Below are maximum zone-centre phonon frequency without LO shift and band gap of 17 crystals of three elements. All values were calculated with r2SCAN using the unnamed code.

```
crystal	max. phonon at Γ, no LO shift (cm⁻¹)	band gap (eV)
InNiSn (I4/mmm)	188	0.0
Y2Sc2Si3 (P-6m2)	358	0.0
NiCu6Pt (Fm-3m)	272	0.0
Zr3CN2 (I4/mmm)	547	0.0
HfTiN2 (Pmmn)	683	0.0
AuPd2Sn (P4/mmm)	182	0.0
Cu3IBr2 (P-3m1)	136	0.3
Al2InAs3 (P3m1)	372	1.4
Al5InAs6 (P3m1)	387	1.5
SrAg2S2 (I4_1/amd)	339	2.5
KTaO3 (cubic perovskite)	530	2.6
NaLuS2 (R-3m)	290	2.7
ZnGeO3 (R-3)	708	3.2
YInO3 (R32)	593	3.3
Si3GeO8 (C2/m)	931	4.9
Ba3P2O8 (R-3m)	1045	5.9
Y2Si2O7 (P2_1/m)	1052	6.0
```

6 entries contain oxygen. Their band gap averages 4.3 eV, compared with 0.8 eV for the others. Where the band gap is larger, the maximum zone-centre phonon frequency without LO shift is usually higher too. NaLuS2 and HfTiN2 go against this: NaLuS2 has the larger band gap (2.7 eV against 0.0 eV), yet its maximum zone-centre phonon frequency without LO shift is lower, 290 cm⁻¹ against 683 cm⁻¹.